**Calculated mean nearest-neighbour distance and density for crystals of space group P4/mmm that contain sulfur**

Here are 9 crystals of space group P4/mmm that contain sulfur, each with its mean nearest-neighbour distance and density as calculated by r2SCAN. The calculations were run in VASP.

| crystal | mean nearest-neighbour distance (Å) | density (g/cm³) |
|---|---|---|
| CuPtS2 | 2.467 | 8.80 |
| ZnPbSeS | 2.817 | 6.91 |
| HgPbSeS | 2.900 | 8.59 |
| WSO2 | 2.014 | 6.04 |
| MgSnS2 | 2.774 | 4.02 |
| CdPbSeS | 2.899 | 7.19 |
| InPbS2 | 2.910 | 6.48 |
| CdZnS2 | 2.644 | 5.43 |
| Sn4Se3S | 2.952 | 5.83 |

Knowing the density of a crystal here tells us little about its mean nearest-neighbour distance. Consider ZnPbSeS 2.817 Å, CdPbSeS 2.899 Å, HgPbSeS 2.900 Å. As one element is replaced by the next heavier member of its group, the mean nearest-neighbour distance increases each time. No crystal here exceeds Sn4Se3S in mean nearest-neighbour distance, which reaches 2.952 Å, and none falls below WSO2, at 2.014 Å.